Results for crystals that contain molybdenum: elastic constant C12, mean nearest-neighbour distance and Poisson's ratio

For 14 crystals that contain molybdenum we calculated the elastic constant C12, mean nearest-neighbour distance and Poisson's ratio with PBEsol in the unnamed code, and the results are in the table below.

| crystal | structure | C12 (GPa) | mean nearest-neighbour distance (Å) | Poisson's ratio |
|---|---|---|---|---|
| VMo2N3 | R32 | 188.7 | 2.112 | 0.25 |
| TaWMoN3 | P3m1 | 186.4 | 2.174 | 0.29 |
| AlRhRuMo | P4mm | 105.5 | 2.589 | 0.29 |
| Ta3Mo5 | Im-3m | 162.6 | 2.753 | 0.33 |
| TaNb2Mo3 | P4/mmm | 147.4 | 2.765 | 0.33 |
| ZrNb2MoN4 | P-6m2 | 201.9 | 2.177 | 0.28 |
| CoMoSi4 | P4/mmm | 140.0 | 2.387 | 0.24 |
| TiMo2SiC4 | P3m1 | 192.2 | 1.973 | 0.38 |
| Ti3Al2Mo3 | R32 | 134.5 | 2.547 | 0.34 |
| TaMo2N3 | P-62m | 190.1 | 2.180 | 0.28 |
| NbRuMoC | P-6m2 | 162.9 | 2.268 | 0.31 |
| ZrMoN2 | P-3m1 | 180.6 | 2.206 | 0.24 |
| NbMo3 | Fm-3m | 153.0 | 2.738 | 0.31 |
| NbVMo2 | F-43m | 151.8 | 2.703 | 0.34 |

On the whole, the elastic constant C12 and the mean nearest-neighbour distance move in opposite directions: a higher elastic constant C12 tends to come with a smaller mean nearest-neighbour distance. Ta3Mo5 and CoMoSi4 go the other way. Although the elastic constant C12 of Ta3Mo5 (162.6 GPa) is higher than that of CoMoSi4 (140.0 GPa), the mean nearest-neighbour distance of Ta3Mo5 (2.753 Å) is larger than that of CoMoSi4 (2.387 Å).